**Calculated band gaps for crystals that contain zinc**

For 8 crystals that contain zinc, AM05 calculations in Quantum ESPRESSO yield the band gaps shown in the table. We relax all structures with LDA before these calculations. The calculations do not produce the mean atomic mass. The formula determines it.

| crystal | mean atomic mass (u) | band gap (eV) |
|---|---|---|
| Zn5HgSe6 (P3m1) | 83 | 0.402 |
| Zn5HgS6 (P3m1) | 60 | 1.019 |
| Zn5HgTe6 (P3m1) | 108 | 0.703 |
| TiZnWO6 (Cm) | 44 | 2.642 |
| MgZnO2 (R-3m) | 30 | 2.780 |
| ScZnInO4 (R3m) | 41 | 1.555 |
| MgZn4SeS4 (R3m) | 49 | 1.760 |
| ScZnAlO4 (R3m) | 29 | 3.327 |

At 3.327 eV, the band gap of ScZnAlO4 is the largest in the set. Zn5HgSe6 has the smallest, 0.402 eV. Crystals with a higher mean atomic mass mostly have a smaller band gap. Compare Zn5HgTe6 and Zn5HgSe6. The mean atomic mass of Zn5HgTe6 is higher, 108 u against 83 u, yet its band gap of 0.703 eV is larger than the 0.402 eV of Zn5HgSe6. Down the group, the band gap rises at some steps and falls at others: Zn5HgS6 1.019 eV, Zn5HgSe6 0.402 eV, Zn5HgTe6 0.703 eV.

These calculations do not establish that every crystal here can be made. Some exist only on paper.